For 10 crystals that contain sulfur I calculated the band gaps with PW91, using FLEUR MaX-R8.1, and collected the results in the table below. The crystal structures were relaxed beforehand with PBEsol, not with the method used for these values. The mean atomic mass column needs no calculation at all, since the formula fixes it.

```
crystal,structure,mean atomic mass (u),band gap (eV)
Pb3SeS2,P-3m1,127,0.3
Eu4Se3S,Pm-3m,110,0.0
Eu2SeS,P4/mmm,104,0.0
PbSnS2,P4/mmm,98,0.0
EuS,rock salt,92,0.0
BaS,rock salt,85,2.2
Zn4Te3S,P-43m,85,1.1
CdBiS2Cl,Pnma,84,2.0
Mg3ZnSeS3,Pmm2,39,2.6
Li4SeS,P4/mmm,23,3.0
```

If you take the 3 entries that contain europium, their band gap averages 0.0 eV. For the others the average is 1.6 eV. There is a general tendency for the mean atomic mass to be lower when the band gap is larger, but it is a tendency, not a strict rule. Compare Pb3SeS2 with PbSnS2. Although Pb3SeS2 has the larger band gap, 0.3 eV against 0.0 eV, its mean atomic mass of 127 u is higher than that of PbSnS2, 98 u.